This page collects the densities of states near the Fermi level of 9 crystals with the rock-salt structure, as calculated with LAK in VASP 6.6.1. Before these calculations, all structures had been relaxed using PBEsol. No calculation is needed for the mean atomic mass, which is fixed by the chemical formula.

| crystal | DOS within 0.2 eV of the Fermi level (states/eV per atom) | mean atomic mass (u) |
|---|---|---|
| HfN | 0.29 | 96.2 |
| NbP | 0.65 | 61.9 |
| NbN | 0.45 | 53.5 |
| ZrN | 0.31 | 52.6 |
| CuO | 0.72 | 39.8 |
| CoO | 1.74 | 37.5 |
| CrN | 0.39 | 33.0 |
| TiN | 0.39 | 30.9 |
| SiC | 0.09 | 20.0 |

- CoO has the highest density of states near the Fermi level in the table, at 1.74 states/eV per atom, while SiC has the lowest density of states near the Fermi level, at 0.09 states/eV per atom.
- Across these crystals, the mean atomic mass and the density of states near the Fermi level do not appear to be related in any obvious way.
- The density of states near the Fermi level decreases step by step along TiN 0.39 states/eV per atom, ZrN 0.31 states/eV per atom, HfN 0.29 states/eV per atom, in which one element is replaced by the one below it in the same group.